### Computed values: minimum optical phonon frequency, maximum zone-centre phonon frequency without LO shift and minimum direct gap of crystals of space group R-3m

Here we look at 14 crystals of space group R-3m. For each one, the table gives the minimum optical phonon frequency, maximum zone-centre phonon frequency without LO shift and minimum direct gap as calculated with PBE using VASP.

| crystal | min. optical phonon at Γ (cm⁻¹) | max. phonon at Γ, no LO shift (cm⁻¹) | minimum direct gap (eV) |
|---|---|---|---|
| SrSnSe2 | 45.04 | 143 | 1.1 |
| NaLuSe2 | 102.52 | 181 | 2.9 |
| Pb5TeS4 | 19.80 | 220 | 0.6 |
| SrCdF4 | 80.14 | 317 | 4.4 |
| BaCdF4 | 45.34 | 320 | 4.1 |
| CaCdF4 | 106.36 | 323 | 4.6 |
| Li4AgCl5 | 37.58 | 377 | 3.3 |
| LiLuO2 | 72.26 | 499 | 4.3 |
| KScO2 | 119.40 | 507 | 4.1 |
| ZnSnN2 | 46.99 | 528 | 0.6 |
| ZrCdN2 | 66.16 | 567 | 2.1 |
| RbKH2 | 65.05 | 736 | 3.1 |
| MgSiN2 | 272.63 | 753 | 5.0 |
| Ti2O3 | 50.85 | 871 | 0.6 |

- Next, compare minimum direct gap and minimum optical phonon frequency. In this table, a larger minimum direct gap usually goes along with a higher minimum optical phonon frequency.
- Exceptions do occur, such as BaCdF4 compared with ZrCdN2. With 4.1 eV against 2.1 eV, BaCdF4 has the larger minimum direct gap, but its minimum optical phonon frequency (45.34 cm⁻¹) is lower than that of ZrCdN2 (66.16 cm⁻¹).
- Splitting the table into two groups helps. Those that contain fluorine, 3 crystals in all, average 4.4 eV in minimum direct gap, compared with 2.5 eV for the rest.